**Surface energy, band gap and mean nearest-neighbour distance of films with (010) faces**

Using PBE+D3 in SIESTA, we obtained the surface energy, band gap and mean nearest-neighbour distance of 8 films with (010) faces. The table shows them.

| crystal | crystal structure | film | surface energy (J/m²) | band gap (eV) | mean nearest-neighbour distance (Å) |
|---|---|---|---|---|---|
| Cd4SeS3(010) | Cm | 4.2 Å | 0.48 | 2.522 | 2.51 |
| Mg2Zn3Te5(010) | R3m | 8.7 Å | 0.41 | 2.300 | 2.69 |
| LaSbO4(010) | Pbcn | 12.9 Å | 1.19 | 2.261 | 2.07 |
| CaHgF4(010) | Cmmm | 11.1 Å | 0.60 | 2.242 | 2.25 |
| BaSnS2(010) | P2_1/c | 18.0 Å | 0.38 | 1.742 | 2.75 |
| SnSiO4(010) | Cmmm | 9.7 Å | 1.50 | 0.937 | 1.87 |
| ZnHg2Te3(010) | Imm2 | 20.6 Å | 0.35 | 0.625 | 2.72 |
| MgZnO2(010) | Cmmm | 3.9 Å | 3.50 | 0.000 | 1.94 |

For surface energy, MgZnO2(010) stands at the top with 3.50 J/m². ZnHg2Te3(010) stands at the bottom with 0.35 J/m². A trend links the two properties. When the surface energy is higher, the mean nearest-neighbour distance is usually smaller. An exception is BaSnS2(010). Its surface energy of 0.38 J/m² is higher than the 0.35 J/m² of ZnHg2Te3(010). Its mean nearest-neighbour distance of 2.75 Å is larger than the 2.72 Å of ZnHg2Te3(010). For the 3 crystals that contain oxygen, the surface energy averages 2.06 J/m². The remaining crystals average 0.44 J/m².